Calculations with SevenNet-l3i5 in SevenNet supply the defect formation energy, outward shift of the neighbours and maximum shift of a host atom of the 15 point defects in crystals that contain tantalum gathered in the following table.

\begin{tabular}{lrrrrr}
\hline
crystal & crystal structure & defect & defect formation energy (eV) & mean outward shift of neighbours (Å) & max. shift of a host atom (Å) \\
\hline
Ta2Nb4AsP5 & Cm & Nb-on-Ta antisite (site 2 of 2), cell of 36 atoms & -0.14 & 0.01 & 0.014 \\
Ta4Nb4CN3 & P3m1 & C-on-N antisite (site 3 of 3), cell of 48 atoms & 0.81 & 0.01 & 0.015 \\
Sc2Ta2GaAs & F222 & Ga-on-As antisite, cell of 36 atoms & 1.24 & 0.01 & 0.051 \\
Ta2VC3 & P-3m1 & V vacancy, cell of 23 atoms & 4.72 & 0.07 & 0.066 \\
TiTaAl4 & Amm2 & Al vacancy (site 4 of 4), cell of 35 atoms & 2.09 & -0.03 & 0.094 \\
TaSi3C4 & P3m1 & Ta vacancy, cell of 31 atoms & 4.32 & 0.06 & 0.105 \\
TaWN2 & Imm2 & W vacancy, cell of 31 atoms & -0.68 & 0.07 & 0.113 \\
TiTaNi4 & F-43m & Ti vacancy, cell of 23 atoms & 2.27 & 0.00 & 0.123 \\
K2TaNbO6 & P4/mmm & O vacancy (next to 2 Nb), cell of 29 atoms & 4.83 & 0.14 & 0.142 \\
TaSnS2 & P6\_3/mmc & Ta vacancy, cell of 31 atoms & 3.95 & 0.00 & 0.145 \\
TaNO & P2\_1/c & O vacancy, cell of 23 atoms & 5.59 & 0.12 & 0.173 \\
Li2TaNbO6 & R3 & Li-on-Ta antisite, cell of 40 atoms & 12.09 & 0.11 & 0.232 \\
TaNb2SiC4 & P3m1 & Ta vacancy, cell of 31 atoms & 4.12 & 0.08 & 0.291 \\
Ta2O2F3 & C2/c & Ta vacancy, cell of 27 atoms & -0.05 & 0.18 & 0.504 \\
LaTaO4 & C2/c & La vacancy, cell of 23 atoms & 12.33 & 0.24 & 0.744 \\
\hline
\end{tabular}

Crystals with a larger outward shift of the neighbours mostly have a larger maximum shift of a host atom as well. An exception appears with the V vacancy in Ta2VC3 and the Ta vacancy in TaSnS2. Although the V vacancy in Ta2VC3 has the larger outward shift of the neighbours (0.07 Å against 0.00 Å), its maximum shift of a host atom of 0.066 Å is smaller than the 0.145 Å of the Ta vacancy in TaSnS2. Another counterexample involves the Nb-on-Ta antisite in Ta2Nb4AsP5 and the Al vacancy in TiTaAl4. The outward shift of the neighbours of the Nb-on-Ta antisite in Ta2Nb4AsP5 is larger, at 0.01 Å against −0.03 Å for the Al vacancy in TiTaAl4, whereas its maximum shift of a host atom, 0.014 Å, is smaller than that of the Al vacancy in TiTaAl4, 0.094 Å. The outward shift of the neighbours ranges from −0.03 Å for the Al vacancy in TiTaAl4 to 0.24 Å for the La vacancy in LaTaO4. The defects are neutral, and their energies are for atoms exchanged with the pure elements.